The table below lists the electron affinity, layer spacing, interlayer binding energy and ionisation energy of 6 sheets that contain selenium, all of which I calculated with r2SCAN+D3(BJ) in GPAW.

| crystal | form | electron affinity (eV) | layer spacing (Å) | binding energy of the two layers (J/m²) | ionisation energy (eV) |
|---|---|---|---|---|---|
| Al2SeS | turned 180°, Se over S | 3.9 | 8.6559 | 0.16 | 6.1 |
| GaSe | parallel, Se over Se | 3.6 | 8.7165 | 0.16 | 5.9 |
| Bi2TeSe2 | parallel, Se over Se | 4.7 | 10.9618 | 0.17 | 6.0 |
| SnSe2 | parallel, Se over Sn | 5.4 | 6.3633 | 0.26 | 6.3 |
| HfTeSe | parallel, Se over Hf | 4.8 | 6.6677 | 0.29 | 4.9 |
| GeSe2 | turned 180°, Se over a deeper Se | 5.8 | 6.1472 | 0.30 | 5.9 |

The layer spacing ranges from 6.1472 Å for GeSe2 to 10.9618 Å for Bi2TeSe2. The layer spacing and the electron affinity mostly move in opposite directions: when the layer spacing is larger, the electron affinity is usually smaller. An example that breaks the pattern is Bi2TeSe2 compared with Al2SeS. Its layer spacing (10.9618 Å) is larger than that of Al2SeS (8.6559 Å), and still its electron affinity (4.7 eV) is larger than the 3.9 eV of Al2SeS.